Calculated data: work function and density of states near the Fermi level of 16 films that contain boron. Method: LDA. Program: Quantum ESPRESSO. Before these calculations, all structures had been relaxed with PBEsol.

```
crystal	crystal structure	film	work function (eV)	DOS within 0.2 eV of the Fermi level (states/eV per atom)
ZrB12(001)	Fm-3m	11.1 Å	5.5	0.17
CrB2(10-11)	P6/mmm	9.6 Å	5.4	0.48
AlB2(10-11)	–	10 Å, Al at the surface	4.5	0.10
Mn2Al3B10(11-20)	–	8 Å, Mn at the surface	5.8	0.35
Mg2Al3B10(11-20)	–	8 Å, Mg at the surface	4.5	0.21
ScB2(11-20)	P6/mmm	10.9 Å	3.9	0.39
NiB(001)	Cmcm	7.4 Å	5.5	0.33
InB2N3(110)	–	8 Å, In at the surface	4.2	0.26
AlBAsN(010)	Cm	3.9 Å	4.5	0.44
LaNiBN(001)	P4/nmm	22.1 Å	2.5	0.48
RuB2(100)	–	7 Å, Ru at the surface	5.2	0.30
Ti2BC(100)	P2_1/m	13.1 Å	3.5	0.30
Al3W2B10(11-20)	–	8 Å, W at the surface	5.5	0.24
FeB(001)	Cmcm	4.4 Å	5.3	0.88
Co2Ru3B10(100)	–	7 Å, Co at the surface	5.3	0.41
Zr5Be3Ga2B5(11-20)	–	8 Å, Ga at the surface	4.7	0.50
```

The highest density of states near the Fermi level is that of FeB(001), at 0.88 states/eV per atom. The lowest density of states near the Fermi level is that of AlB2(10-11), at 0.10 states/eV per atom. There is no clear link between density of states near the Fermi level and work function here.